The table below gives the density and volume per atom of 16 crystals that contain indium, calculated with PET-MAD-S 1.6 in UPET. The column of mean atomic mass follows directly from each formula rather than from the calculations.

\begin{tabular}{lrrr}
\hline
crystal & mean atomic mass (u) & density (g/cm³) & volume per atom (Å³) \\
\hline
In7Te10 (R32) & 122 & 5.4 & 37.4 \\
In4Sb3As (P3m1) & 112 & 5.6 & 33.2 \\
AlGa2In3Sb6 (Cm) & 103 & 5.4 & 32.0 \\
InSb (rock salt) & 118 & 7.0 & 28.1 \\
AlGaIn4As5P (Cm) & 80 & 5.1 & 26.0 \\
InCd3 (Immm) & 113 & 8.0 & 23.4 \\
LaInAg2 (Heusler) & 117 & 8.3 & 23.3 \\
Li2InSbSe4 (I-4m2) & 71 & 5.3 & 22.3 \\
InBSbP (Pmm2) & 70 & 5.4 & 21.3 \\
AlIn2B3As6 (Cm) & 62 & 5.3 & 19.4 \\
InAu3 (Fm-3m) & 176 & 15.8 & 18.5 \\
Ga3InAs2N2 (Pm) & 63 & 6.0 & 17.5 \\
YSc2In3N6 (Cm) & 51 & 6.7 & 12.5 \\
Sc7InN8 (C2/m) & 34 & 4.9 & 11.5 \\
AlIn2BN4 (I-4) & 40 & 6.0 & 11.1 \\
Al9Ga2InN12 (P31m) & 28 & 4.2 & 11.0 \\
\hline
\end{tabular}

On the whole, a larger volume per atom goes with a higher mean atomic mass. One departure from the tendency involves AlGa2In3Sb6 and InAu3. Although AlGa2In3Sb6 has the larger volume per atom of the two, at 32.0 Å³ against 18.5 Å³, its mean atomic mass of 103 u is lower than the 176 u of InAu3. The volume per atom ranges from 11.0 Å³ for Al9Ga2InN12 to 37.4 Å³ for In7Te10.